# Calculated static permittivity and maximum zone-centre phonon frequency without LO shift of crystals that contain germanium

The table below lists the static permittivity and maximum zone-centre phonon frequency without LO shift of 18 crystals that contain germanium, all of which were calculated with r2SCAN in the unnamed plane-wave code.

```json
[
  {"crystal": "K4GeCS6", "structure": "P-62m", "static relative permittivity": 6.03, "max. phonon at Γ, no LO shift (cm⁻¹)": 885.51},
  {"crystal": "GeS2", "structure": "I-42d", "static relative permittivity": 8.03, "max. phonon at Γ, no LO shift (cm⁻¹)": 403.67},
  {"crystal": "Si2GeN4", "structure": "P1", "static relative permittivity": 8.12, "max. phonon at Γ, no LO shift (cm⁻¹)": 1023.03},
  {"crystal": "In2SiGeO7", "structure": "Cm", "static relative permittivity": 9.96, "max. phonon at Γ, no LO shift (cm⁻¹)": 1094.76},
  {"crystal": "Si3GeO8", "structure": "C2/m", "static relative permittivity": 11.32, "max. phonon at Γ, no LO shift (cm⁻¹)": 930.95},
  {"crystal": "Zn2SiGeP4", "structure": "I-4", "static relative permittivity": 11.73, "max. phonon at Γ, no LO shift (cm⁻¹)": 472.34},
  {"crystal": "CdGeO3", "structure": "R-3", "static relative permittivity": 12.51, "max. phonon at Γ, no LO shift (cm⁻¹)": 704.03},
  {"crystal": "SiGe", "structure": "zinc blende", "static relative permittivity": 12.96, "max. phonon at Γ, no LO shift (cm⁻¹)": 414.75},
  {"crystal": "Ca2SiGeN4", "structure": "I-4", "static relative permittivity": 14.58, "max. phonon at Γ, no LO shift (cm⁻¹)": 855.05},
  {"crystal": "Ge3N4", "structure": "Fd-3m", "static relative permittivity": 14.78, "max. phonon at Γ, no LO shift (cm⁻¹)": 853.23},
  {"crystal": "HfGeO4", "structure": "I4_1/a", "static relative permittivity": 16.18, "max. phonon at Γ, no LO shift (cm⁻¹)": 800.24},
  {"crystal": "HfGe3O8", "structure": "P-42m", "static relative permittivity": 20.48, "max. phonon at Γ, no LO shift (cm⁻¹)": 853.97},
  {"crystal": "GeF3", "structure": "Fm-3m", "static relative permittivity": 20.66, "max. phonon at Γ, no LO shift (cm⁻¹)": 629.19},
  {"crystal": "La2MgGeO6", "structure": "R-3", "static relative permittivity": 25.74, "max. phonon at Γ, no LO shift (cm⁻¹)": 725.43},
  {"crystal": "Sr2HfGeO6", "structure": "Fm-3m", "static relative permittivity": 25.93, "max. phonon at Γ, no LO shift (cm⁻¹)": 850.20},
  {"crystal": "Ti2SiGeO8", "structure": "I-4m2", "static relative permittivity": 32.49, "max. phonon at Γ, no LO shift (cm⁻¹)": 979.69},
  {"crystal": "HfTiGe2O8", "structure": "Immm", "static relative permittivity": 33.10, "max. phonon at Γ, no LO shift (cm⁻¹)": 840.59},
  {"crystal": "TiGeO4", "structure": "Cmmm", "static relative permittivity": 56.06, "max. phonon at Γ, no LO shift (cm⁻¹)": 826.41}
]
```

The maximum zone-centre phonon frequency without LO shift and the static permittivity do not appear to be connected in any clear way for these crystals. The 3 crystals that contain titanium have a mean static permittivity of 40.55, against 14.60 for the remaining ones. HfTiGe2O8 and TiGeO4 have almost the same maximum zone-centre phonon frequency without LO shift (840.59 cm⁻¹ and 826.41 cm⁻¹), yet their static permittivity differs clearly, at 33.10 and 56.06. The static permittivity ranges from 6.03 for K4GeCS6 up to 56.06 for TiGeO4.